The table lists the calculated formation energy, density and volume per atom of 14 crystals that contain antimony, obtained with PBEsol in VASP 6.6.1. The column of mean atomic mass comes from the formula, not from the calculations.

```
crystal,structure,formation energy (eV/atom),density (g/cm³),mean atomic mass (u),volume per atom (Å³)
Cu3Ag3SnSb,Pmm2,0.07,9.56,94.3,16.383
FeSbO3,R3m,-1.22,6.23,45.1,12.027
GaInSbAs,Pm,-0.14,5.57,95.3,28.415
Ca8Sb4H2O,I4/mmm,-1.28,3.89,55.0,23.522
Al8Ga2SbAs5P4,C2,-0.41,3.61,48.8,22.408
In2BSb3,Imm2,0.21,5.97,101.0,28.102
TiSb,NiAs type,-0.51,6.60,84.8,21.337
MnNiSb,I-4m2,-0.11,7.88,78.5,16.528
Ag2BiSbS4,C2/m,-0.23,6.74,84.3,20.766
IrSbSe,P2_13,-0.49,11.03,131.0,19.726
In4Sb3P,Amm2,-0.07,5.51,106.9,32.201
Ni3Ag2SbO8,R-3m,-0.80,6.73,45.8,11.306
Cs4Sb3Br3,Cm,-1.00,4.22,113.7,44.735
LiSbTe2,Imma,-0.42,5.83,96.0,27.317
```

As a tendency, a lower density is found together with a larger volume per atom. GaInSbAs runs against this tendency: its volume per atom is larger than that of Al8Ga2SbAs5P4 (28.415 Å³ vs. 22.408 Å³), but its density is higher (5.57 g/cm³ vs. 3.61 g/cm³). With a mean atomic mass of 95.3 u against 48.8 u for Al8Ga2SbAs5P4, GaInSbAs has the higher density even though its volume per atom is larger. IrSbSe and Ni3Ag2SbO8 also run counter to the trend, with volume per atom values of 19.726 Å³ and 11.306 Å³ but density values of 11.03 g/cm³ and 6.73 g/cm³, respectively, i.e., a larger volume per atom but a higher density for IrSbSe. IrSbSe has the larger volume per atom but also the heavier atoms, 131.0 u on average compared with 45.8 u for Ni3Ag2SbO8. This is why it is denser than Ni3Ag2SbO8. IrSbSe has the highest density in the table (11.03 g/cm³), and Al8Ga2SbAs5P4 has the lowest density (3.61 g/cm³).